Using VASP at the PBE level, we have calculated the minimum direct gap and formation energy of 8 crystals of space group P2/m. The results are collected in the table below. The column for mean atomic mass is taken from the formula and is not a result of the calculations.

| crystal | mean atomic mass (u) | minimum direct gap (eV) | formation energy (eV/atom) |
|---|---|---|---|
| Ca3Mg3N4 | 24.9 | 0.41 | -0.686 |
| Ti3GeO8 | 28.7 | 1.58 | -2.682 |
| Cs5RbI6 | 126.0 | 3.68 | -1.621 |
| Cs5RbCl6 | 80.2 | 4.95 | -1.942 |
| Cs5RbBr6 | 102.5 | 4.21 | -1.825 |
| Al3Ga3Fe2 | 50.2 | 0.63 | -0.280 |
| Mg3ZnO4 | 25.3 | 2.69 | -2.374 |
| BaSiF6 | 34.9 | 2.04 | -2.674 |

Across the table, the minimum direct gap spans from 0.41 eV in Ca3Mg3N4 up to 4.95 eV in Cs5RbCl6. In broad terms, the mean atomic mass tends to be higher where the minimum direct gap is larger. One exception is Mg3ZnO4 relative to Al3Ga3Fe2. The minimum direct gap is 2.69 eV for Mg3ZnO4 and 0.63 eV for Al3Ga3Fe2, but the mean atomic mass of Mg3ZnO4, 25.3 u, is lower than the 50.2 u of Al3Ga3Fe2. The series Cs5RbCl6 4.95 eV, Cs5RbBr6 4.21 eV, Cs5RbI6 3.68 eV differs only in one element, taken from successive rows of the same group, and shows a steady decrease in the minimum direct gap. Among the 3 crystals that contain rubidium, the mean minimum direct gap is 4.28 eV. The remaining crystals have a mean of 1.47 eV.